## Formation energy and maximum atomic spin moment across a set of crystals of four elements

The table gives calculated values of the formation energy and maximum atomic spin moment for 10 crystals of four elements. The calculations were done in ABINIT with PBE.

```
crystal,formation energy (eV/atom),max. spin moment of an atom (μB)
NaCrP2S7 (C2),-0.5113,2.607
AlCoAgIr (F-43m),0.0173,1.222
NaNb2FeO6 (P4/mmm),-1.9944,3.146
TaFePb2O6 (Fm-3m),-1.7311,4.016
LiVC2O6 (R32),-1.6587,1.713
AlCoNiIr (F-43m),-0.3074,1.326
Ba2VFeO6 (P4/mmm),-2.3317,3.453
ZrMn2SnO6 (R3),-2.0077,4.258
LiMnC2O6 (R32),-1.5073,3.734
TaFePb2S6 (Fm-3m),-0.3640,3.257
```

The maximum atomic spin moment and the formation energy tend to move in opposite directions, so a larger maximum atomic spin moment usually comes with a lower formation energy. An exception is LiMnC2O6: its maximum atomic spin moment is larger than that of NaNb2FeO6 (3.734 μB against 3.146 μB), yet its formation energy is higher (-1.5073 eV/atom against -1.9944 eV/atom). For the crystals that contain oxygen, 6 in total, the mean maximum atomic spin moment is 3.387 μB. For the rest it is 2.103 μB. Among these crystals, the maximum atomic spin moment is largest for ZrMn2SnO6 (4.258 μB) and smallest for AlCoAgIr (1.222 μB).